We used UPET with PET-OMat-S to calculate the volume per atom and bulk modulus of 8 crystals that contain hafnium, and the table summarizes what came out.

\begin{tabular}{lrr}
\hline
crystal & volume per atom (Å³) & bulk modulus (GPa) \\
\hline
HfSiGe2O8 (Cmm2) & 10.057 & 216.26 \\
Hf2SiSnO8 (Imm2) & 11.482 & 202.32 \\
ZrHf3Nb2N6 (P3m1) & 11.542 & 253.08 \\
Hf2Fe8WMo (P3m1) & 12.990 & 138.94 \\
Sc3HfRu8 (R3m) & 16.379 & 199.52 \\
HfTiSiGe (Pm) & 16.737 & 136.97 \\
Hf3Ga2W3 (R32) & 17.725 & 151.45 \\
ZrHfSn2O8 (Pm) & 19.072 & 34.58 \\
\hline
\end{tabular}

On the whole, crystals with a higher bulk modulus tend to have a smaller volume per atom, although the trend is not without exceptions. ZrHf3Nb2N6 and HfSiGe2O8 go against this tendency: with a bulk modulus of 253.08 GPa, ZrHf3Nb2N6 exceeds HfSiGe2O8 (216.26 GPa) in this respect, yet its volume per atom, 11.542 Å³, is larger than that of HfSiGe2O8, 10.057 Å³. Hf2Fe8WMo and HfTiSiGe have nearly the same bulk modulus (138.94 GPa and 136.97 GPa), yet their volume per atom differs clearly, 12.990 Å³ against 16.737 Å³. The largest volume per atom in the table belongs to ZrHfSn2O8, at 19.072 Å³, while HfSiGe2O8 has the smallest, at 10.057 Å³.